### Table of formation energy, shear modulus, basal-plane product of resistivity and mean free path and bulk modulus for crystals that contain zirconium

For each of 9 crystals that contain zirconium, the following table gives the formation energy, shear modulus, basal-plane product of resistivity and mean free path and bulk modulus as calculated with PBEsol in the unnamed plane-wave code.

| crystal | formation energy (eV/atom) | shear modulus (GPa) | basal-plane product of resistivity and mean free path (×10⁻¹⁶ Ω m²) | bulk modulus (GPa) |
|---|---|---|---|---|
| ZrVSi2 (P4/mmm) | -0.250 | 36.39 | 13.93 | 126 |
| ZrHfSiGe (P4/mmm) | -0.701 | 48.92 | 35.58 | 123 |
| Zr2Nb2CN (P4mm) | -0.713 | 84.92 | 9.14 | 195 |
| ZrVN (P4/nmm) | -1.330 | 140.43 | 12.05 | 233 |
| ZrVWC2 (R3m) | -0.433 | 140.92 | 14.99 | 243 |
| Zr2NbCN2 (P-3m1) | -1.367 | 174.23 | 9.86 | 278 |
| Zr3CN2 (I4/mmm) | -1.633 | 174.55 | 8.86 | 258 |
| Zr2NbCN2 (P3m1) | -1.451 | 175.87 | 8.88 | 278 |
| ZrHfCN (P4/mmm) | -1.478 | 193.58 | 11.72 | 261 |

Moving to entries with a larger basal-plane product of resistivity and mean free path, one usually finds that the formation energy is higher as well. This does not hold for ZrHfSiGe compared with ZrVSi2. With a larger basal-plane product of resistivity and mean free path, 35.58 ×10⁻¹⁶ Ω m² versus 13.93 ×10⁻¹⁶ Ω m², ZrHfSiGe nonetheless has a lower formation energy, -0.701 eV/atom versus -0.250 eV/atom. The tendency is also broken by ZrHfCN and Zr2Nb2CN, since ZrHfCN, despite its larger basal-plane product of resistivity and mean free path (11.72 ×10⁻¹⁶ Ω m², compared with 9.14 ×10⁻¹⁶ Ω m² for Zr2Nb2CN), has a formation energy of -1.478 eV/atom, which is lower than the -0.713 eV/atom of Zr2Nb2CN. Splitting the table into the 6 crystals that contain nitrogen and the rest gives mean values of basal-plane product of resistivity and mean free path of 10.09 ×10⁻¹⁶ Ω m² and 21.50 ×10⁻¹⁶ Ω m², respectively.